## Films with (100) faces: mean nearest-neighbour distance, ionisation energy and electron affinity

The following table gathers 8 films with (100) faces, together with their mean nearest-neighbour distance, ionisation energy and electron affinity as calculated at the PBE+D3 level in SIESTA.

| crystal | crystal structure | film | mean nearest-neighbour distance (Å) | ionisation energy (eV) | electron affinity (eV) |
|---|---|---|---|---|---|
| NaZnP(100) | P4/nmm | 8.0 Å | 2.57 | 3.36 | 2.571 |
| AgP2(100) | P2_1/c | 11.3 Å | 2.30 | 3.76 | 2.720 |
| MgPbO2(100) | P4/nmm | 8.0 Å | 2.10 | 4.31 | 4.004 |
| AlGa4As4P(100) | I-4m2 | 8.0 Å | 2.45 | 4.96 | 3.826 |
| LaSbO4(100) | Pbcn | 8.1 Å | 2.07 | 6.44 | 4.314 |
| CdSO4(100) | Pmn2_1 | 6.6 Å | 1.63 | 7.43 | 4.798 |
| CaHgF4(100) | Cmmm | 10.9 Å | 2.26 | 7.62 | 5.634 |
| SiGeO4(100) | Cmmm | 6.1 Å | 1.77 | 8.07 | 5.336 |

Crystals with a larger mean nearest-neighbour distance tend to have a smaller electron affinity. Not every pair follows the trend. Compare CaHgF4(100) and LaSbO4(100): the mean nearest-neighbour distance is 2.26 Å for CaHgF4(100) and 2.07 Å for LaSbO4(100), while the electron affinity is 5.634 eV and 4.314 eV, so here the electron affinity is larger for the crystal whose mean nearest-neighbour distance is larger. Of all the crystals here, NaZnP(100) has the largest mean nearest-neighbour distance (2.57 Å), while CdSO4(100) has the smallest (1.63 Å).